**Table of minimum direct gaps for crystals of space group P-31m**

Calculations with WC in FLEUR MaX-R8.1 gave the minimum direct gaps of 7 crystals of space group P-31m. The table shows the results. These calculations start from structures relaxed beforehand with PBEsol. The mean atomic mass is set by the formula of each crystal. The calculations do not affect it.

\begin{tabular}{lrr}
\hline
crystal & minimum direct gap (eV) & mean atomic mass (u) \\
\hline
CrIn2O6 & 0.7 & 42.0 \\
PbSb2O6 & 2.4 & 60.7 \\
CdAs2O6 & 2.5 & 39.8 \\
Ta2PbO6 & 3.1 & 73.9 \\
CaSb2O6 & 3.2 & 42.2 \\
CaTa2O6 & 4.2 & 55.3 \\
CdP2O6 & 4.6 & 30.0 \\
\hline
\end{tabular}

In this set, the minimum direct gap does not follow the mean atomic mass in any clear way. The smallest minimum direct gap belongs to CrIn2O6 (0.7 eV). The largest belongs to CdP2O6 (4.6 eV).